For 18 films with (110) faces that contain carbon, the table gives the surface energy and mean nearest-neighbour distance that VASP yields at the PBEsol level.

| crystal | crystal structure | film | surface energy (J/m²) | mean nearest-neighbour distance (Å) |
|---|---|---|---|---|
| BC2N(110) | P222_1 | 10.2 Å | 3.41 | 1.493 |
| NbC(110) | rock salt | 11.0 Å | 3.35 | 2.170 |
| TaC(110) | zinc blende | 5.1 Å | 2.37 | 2.030 |
| Nb2Cr2CN(110) | P4mm | 4.3 Å | 2.25 | 2.030 |
| HfC(110) | zinc blende | 8.8 Å | 2.14 | 2.110 |
| Hf2CN(110) | P4/mmm | 4.5 Å | 1.98 | 2.203 |
| Hf3C2N(110) | I4/mmm | 6.9 Å | 1.88 | 2.227 |
| Ti2CN(110) | P4/mmm | 4.2 Å | 1.81 | 2.061 |
| TiTa2C3(110) | I4/mmm | 8.8 Å | 1.77 | 2.107 |
| TaNbC2(110) | P4/mmm | 8.9 Å | 1.76 | 2.128 |
| HfNbC2(110) | P4/mmm | 9.1 Å | 1.69 | 2.187 |
| Ta2VC3(110) | I4/mmm | 8.7 Å | 1.68 | 2.065 |
| TiNbCN(110) | P4/mmm | 4.3 Å | 1.68 | 2.076 |
| Nb2CN(110) | P4/mmm | 8.8 Å | 1.57 | 2.148 |
| TiVCN(110) | P4/mmm | 10.4 Å | 1.55 | 2.018 |
| Ti4CN3(110) | P4/mmm | 8.5 Å | 1.55 | 2.033 |
| ZrAlC2(110) | P4/mmm | 6.8 Å | 1.29 | 2.165 |
| LaC2(110) | I4/mmm | 5.5 Å | 0.66 | 1.738 |

Of all entries, BC2N(110) has the highest surface energy, at 3.41 J/m², and LaC2(110) has the lowest, at 0.66 J/m². Across the table, the mean nearest-neighbour distance gives no clear guide to the surface energy.